Results for crystals of space group R32 that contain oxygen: volume per atom, lattice parameter c and minimum direct gap

With revPBE in SIESTA, the volume per atom, lattice parameter c and minimum direct gap were calculated for 9 crystals of space group R32 that contain oxygen, and the table collects the results. Densities calculated with revPBE are usually slightly too low, since the volumes are slightly larger than measured.

| crystal | volume per atom (Å³) | c (Å) | minimum direct gap (eV) |
|---|---|---|---|
| SnPbO3 | 16.035 | 15.214 | 1.23 |
| PbTiO3 | 14.264 | 14.570 | 0.67 |
| SiPbO3 | 12.406 | 13.515 | 0.95 |
| GaInO3 | 12.028 | 14.242 | 1.37 |
| ScGaO3 | 11.305 | 14.178 | 3.53 |
| LaYAl2O6 | 10.980 | 13.080 | 4.51 |
| ScAlO3 | 10.463 | 13.726 | 4.40 |
| CrFeO3 | 10.157 | 13.716 | 0.55 |
| AlGaO3 | 9.621 | 13.408 | 3.62 |

- Of the crystals listed, SnPbO3 has the largest volume per atom, at 16.035 Å³, and AlGaO3 the smallest volume per atom, at 9.621 Å³.
- The lattice parameter c and the volume per atom tend to increase together across the table.
- A counterexample is ScGaO3, whose lattice parameter c of 14.178 Å is larger than the 13.515 Å of SiPbO3, while its volume per atom, 11.305 Å³, is smaller than the 12.406 Å³ found for SiPbO3.
- Among the crystals, 3 contain lead. Their mean volume per atom is 14.235 Å³, that of the others 10.759 Å³.